## Crystals of three elements: formation energy and mean nearest-neighbour distance

Using SevenNet-l3i5 in SevenNet 0.13.0, the formation energy and mean nearest-neighbour distance were calculated for 18 crystals of three elements, and these values make up the table below. While the other values come from the calculations, the mean atomic mass is fixed by the formula of each crystal.

\begin{tabular}{lrrrr}
\hline
crystal & structure & formation energy (eV/atom) & mean atomic mass (u) & mean nearest-neighbour distance (Å) \\
\hline
TaNb3P4 & Cm & -0.991 & 72.95 & 2.54 \\
Zn2Fe3Au & P-3m1 & 0.023 & 82.54 & 2.53 \\
Co3Ni3Cu2 & P4mm & 0.029 & 60.00 & 2.47 \\
Ga4As3P & R3m & -0.362 & 66.83 & 2.44 \\
Si4GeSn & Imm2 & 0.107 & 50.61 & 2.44 \\
NiRhAs & P4/nmm & -0.416 & 78.84 & 2.40 \\
Zr2CN & P-6m2 & -1.181 & 52.12 & 2.32 \\
ZrNbO4 & P4/mmm & -2.737 & 41.35 & 2.20 \\
HfTaO4 & R-3m & -2.894 & 70.57 & 2.17 \\
ZnGeO2 & P-4m2 & -0.981 & 42.50 & 2.09 \\
IrSnO4 & Cmmm & -1.153 & 62.49 & 2.02 \\
ZrTiO4 & Cmmm & -3.119 & 33.85 & 2.01 \\
LiNbO3 & R-3c & -2.448 & 29.57 & 2.01 \\
Al2CO & P-6m2 & -1.228 & 20.49 & 2.00 \\
ScGaO3 & P6\_3/mmc & -2.686 & 32.54 & 1.99 \\
Ir3RuO8 & Immm & -0.846 & 67.14 & 1.98 \\
AlGa5N6 & P31m & -0.665 & 38.30 & 1.94 \\
ScB3N4 & Cm & -1.023 & 16.68 & 1.55 \\
\hline
\end{tabular}

There is a tendency in the table for a larger mean nearest-neighbour distance to go together with a higher mean atomic mass, even if not every crystal fits it. When ZrNbO4 and Ir3RuO8 are compared, the tendency is reversed: ZrNbO4 has the larger mean nearest-neighbour distance, 2.20 Å against 1.98 Å, yet its mean atomic mass is lower, 41.35 u against 67.14 u.